Results for crystals of space group Cm: formation energy, density and volume per atom

The table lists the formation energy, density and volume per atom of 9 crystals of space group Cm, which we calculate with r2SCAN in the unnamed plane-wave code. Unlike the other columns, the mean atomic mass results from the formula alone.

| crystal | formation energy (eV/atom) | mean atomic mass (u) | density (g/cm³) | volume per atom (Å³) |
|---|---|---|---|---|
| Ti3CrAlN5 | -1.56 | 29.26 | 5.3 | 9.143 |
| Mg2TeS | -1.31 | 52.07 | 3.1 | 27.731 |
| Ta5VN6 | -1.31 | 86.64 | 13.0 | 11.035 |
| Zn3Cd2Se2S3 | -0.87 | 67.51 | 4.9 | 23.000 |
| Al2GaAsP2 | -0.63 | 43.43 | 3.4 | 21.217 |
| Zn2SnTe2Se | -0.40 | 97.27 | 5.4 | 30.130 |
| In5Bi2AsP2 | -0.21 | 112.89 | 6.1 | 30.852 |
| GaIn7Sb7N | -0.11 | 108.74 | 5.8 | 31.226 |
| Si5C7 | 0.41 | 18.71 | 3.0 | 10.499 |

The volume per atom and the mean atomic mass tend to move together: where the volume per atom is larger, the mean atomic mass is usually higher too. A comparison of Mg2TeS and Ta5VN6 runs against this tendency. Mg2TeS has the larger volume per atom of the two (27.731 Å³ against 11.035 Å³), while its mean atomic mass (52.07 u) is lower than that of Ta5VN6 (86.64 u).